The table lists product of resistivity and mean free path, volume per atom and Drude plasma energy for 9 crystals of two elements, calculated with PBE in GPAW 26.7.0.

```
crystal   structure  resistivity × mean free path (×10⁻¹⁶ Ω m²)  volume per atom (Å³)  Drude plasma energy (eV)
Al3Co        P4/mmm                                         9.7                 14.24                       6.2
NiAs      NiAs type                                         8.2                 14.55                       6.3
MgRh      CsCl type                                         8.0                 15.28                       6.7
W2Mo         I4/mmm                                         7.8                 16.00                       7.6
AgIr         P4/mmm                                         5.0                 16.02                       7.1
Al3Ag        P4/mmm                                         7.5                 16.79                       9.4
Al3Ag    Cu3Au type                                         6.7                 16.97                      10.2
Ag3Pt    Cu3Au type                                        10.4                 17.08                       6.8
LuMg      CsCl type                                        10.1                 25.69                       4.8
```

The largest volume per atom in the table belongs to LuMg (25.69 Å³), the smallest volume per atom to Al3Co (14.24 Å³). Between volume per atom and Drude plasma energy there is no evident correlation here. For Al3Ag (P4/mmm) and Ag3Pt, the volume per atom is 16.79 Å³ and 17.08 Å³ respectively, nearly the same, whereas the Drude plasma energy is 9.4 eV and 6.8 eV.